# Minimum direct gap and formation energy calculated for crystals that contain lutetium

Calculated values of the minimum direct gap and formation energy are reported for 8 crystals that contain lutetium. SIESTA was used throughout, with PBE as the method. The mean atomic mass in the table is not a result of the calculations but follows directly from the chemical formula.

```
crystal                   minimum direct gap (eV)  mean atomic mass (u)  formation energy (eV/atom)
LuYO3 (cubic perovskite)                     0.88                 62.37                      −2.860
La2LuScO6 (P4/mmm)                           1.45                 59.37                      −3.302
Lu2ScAlO6 (P4/mmm)                           2.68                 51.79                      −3.046
LuTaO4 (P2_1)                                3.25                 69.99                      −3.192
LaLu2YO6 (R32)                               3.47                 67.38                      −3.475
LaLuY2O6 (Cm)                                3.58                 58.77                      −3.615
LuTaO4 (P2_1/c)                              3.73                 69.99                      −3.343
LuY3O6 (Cm)                                  4.28                 53.77                      −3.665
```

Among the crystals considered, LuY3O6 has the largest minimum direct gap, at 4.28 eV, while the smallest minimum direct gap, 0.88 eV, is obtained for LuYO3. In most cases, the minimum direct gap is smaller where the formation energy is higher. This tendency does not hold for Lu2ScAlO6 and La2LuScO6. Although Lu2ScAlO6 has the higher formation energy of the two (−3.046 eV/atom against −3.302 eV/atom), its minimum direct gap, 2.68 eV, is larger than that of La2LuScO6, 1.45 eV.